# Screening results: formation energy, bulk modulus and transverse speed of sound for crystals that contain ruthenium

Using the unnamed code with HSE06, we computed the formation energy, bulk modulus and transverse speed of sound for a set of 15 crystals that contain ruthenium, listed in the table that follows.

| crystal | structure | formation energy (eV/atom) | bulk modulus (GPa) | transverse speed of sound (km/s) |
|---|---|---|---|---|
| Ca2AlRuO6 | Fm-3m | -2.37 | 194.8 | 4.883 |
| Al2Ru | Fddd | -0.88 | 187.5 | 4.387 |
| BaCaAlRuO6 | F-43m | -2.33 | 185.3 | 4.348 |
| Al2Ru | Cmcm | -0.79 | 182.7 | 3.969 |
| Al2Ru | Pnma | -0.77 | 180.2 | 3.860 |
| AlRu3Mo2 | P4/mmm | -0.24 | 283.4 | 3.540 |
| IrRuO4 | I4_1md | -0.88 | 310.6 | 3.517 |
| NbRuMo2 | F-43m | -0.07 | 275.2 | 3.326 |
| Al2Ru3Mo3 | R32 | -0.25 | 253.8 | 3.273 |
| NbRuGe | P-6m2 | -0.53 | 235.3 | 3.193 |
| NbRuMo2 | P4/mmm | 0.05 | 271.1 | 3.093 |
| Ga2Ru | P4/mmm | -0.44 | 148.4 | 3.085 |
| FeCoRuGe | F-43m | -0.41 | 210.4 | 3.027 |
| RuSn2 | I4/mcm | -0.20 | 141.3 | 2.772 |
| In2Ru | P4/mmm | -0.20 | 119.3 | 2.688 |

Among these crystals, Ca2AlRuO6 has the highest transverse speed of sound, at 4.883 km/s, while In2Ru has the lowest transverse speed of sound, at 2.688 km/s. The transverse speed of sound and the formation energy pull in opposite directions. A higher transverse speed of sound usually means a lower formation energy. An exception to this trend shows up with NbRuMo2 (F-43m) and FeCoRuGe. Although NbRuMo2 (F-43m) has the higher transverse speed of sound of the two (3.326 km/s against 3.027 km/s), its formation energy is higher, at -0.07 eV/atom against -0.41 eV/atom. We also see an exception in AlRu3Mo2 compared with NbRuGe. At 3.540 km/s, AlRu3Mo2 has a higher transverse speed of sound than NbRuGe (3.193 km/s), but a higher formation energy (-0.24 eV/atom against -0.53 eV/atom). Averaged over the 7 crystals that contain aluminium, the transverse speed of sound is 4.037 km/s. For the others it is 3.088 km/s. The transverse speed of sound hardly separates Al2Ru (Fddd) from BaCaAlRuO6 (4.387 km/s against 4.348 km/s), while the formation energy does, at -0.88 eV/atom and -2.33 eV/atom. Calculations like these don't tell us whether all of these crystals can actually be made, and some of them exist only on paper.